Computed minimum direct gaps for crystals of space group Amm2 that contain nitrogen

Here we summarize HSE06 calculations in VASP of the minimum direct gaps for 9 crystals of space group Amm2 that contain nitrogen. The structures used here come from an earlier relaxation with r2SCAN. The mean atomic mass is included for reference and follows from the formula, not from any calculation.

| crystal | minimum direct gap (eV) | mean atomic mass (u) |
|---|---|---|
| YSc3In2N6 | 2.041 | 45 |
| Al2GaInN4 | 2.899 | 37 |
| Sc3Al2InN6 | 2.459 | 32 |
| Sc5GaN6 | 2.593 | 32 |
| Al3InN4 | 3.169 | 31 |
| Sc3Al2GaN6 | 2.834 | 29 |
| Al4P3N | 0.474 | 27 |
| CuAgC4N6 | 3.850 | 25 |
| Sc3Al2BN6 | 2.255 | 24 |

Knowing the mean atomic mass of a crystal here tells you little about its minimum direct gap. Of all the crystals listed, CuAgC4N6 has the largest minimum direct gap (3.850 eV) and Al4P3N the smallest (0.474 eV).

One caution: calculations of this type do not show which of these crystals can be made, and some of them exist only on paper.